This table holds calculated density and band gap for 9 crystals that contain hydrogen. The method is LDA, and the program is VASP 6.6.1. The mean atomic mass is derived from the formula alone.

```
crystal            mean atomic mass (u)  density (g/cm³)  band gap (eV)
TiH2 (I4/mmm)                      16.6              4.0           0.00
NiH (rock salt)                    29.9              8.2           0.00
NbH2 (fluorite)                    31.6              7.0           0.00
Na3HSe (Pm-3m)                     29.8              2.9           2.90
LiH (rock salt)                     4.0              0.9           2.53
BH3 (P2_1/c)                        3.5              0.8           4.53
HfH2 (I4/mmm)                      60.2             12.0           0.00
GeH (P-3m1)                        36.8              3.8           0.89
CsH (zinc blende)                  67.0              3.0           2.42
```

As band gap rises, density mostly falls. Against this tendency, the band gap of Na3HSe exceeds that of LiH (2.90 eV against 2.53 eV), while its density is higher: 2.9 g/cm³ against 0.9 g/cm³.